Calculated Poisson's ratio and elastic constant C12 of crystals of space group I4mm

This table covers 10 crystals of space group I4mm. The Poisson's ratio and elastic constant C12 shown for each were calculated with PBEsol, with VASP 6.6.1 as the code. One limit to keep in mind: calculations of this kind do not show whether a crystal can be made, and some of these exist only on paper.

<table>
<tr><th>crystal</th><th>Poisson's ratio</th><th>C12 (GPa)</th></tr>
<tr><td>ScIrSi3</td><td>0.364</td><td>101.79</td></tr>
<tr><td>SrMg2ZnIn</td><td>0.352</td><td>38.14</td></tr>
<tr><td>TaWGe</td><td>0.339</td><td>173.62</td></tr>
<tr><td>FeCoNi</td><td>0.331</td><td>116.18</td></tr>
<tr><td>CaIrSi3</td><td>0.328</td><td>87.84</td></tr>
<tr><td>AlCoRu</td><td>0.289</td><td>147.25</td></tr>
<tr><td>BaSr2CaSb2O</td><td>0.244</td><td>22.52</td></tr>
<tr><td>Nb2V2Si4As3P</td><td>0.231</td><td>47.57</td></tr>
<tr><td>LuScInN3</td><td>0.227</td><td>79.62</td></tr>
<tr><td>HfTi2C2N</td><td>0.200</td><td>156.96</td></tr>
</table>

The elastic constant C12 and the Poisson's ratio appear unrelated in this table, at least in any clear way. The highest Poisson's ratio in the table belongs to ScIrSi3 (0.364), and the lowest to HfTi2C2N (0.200).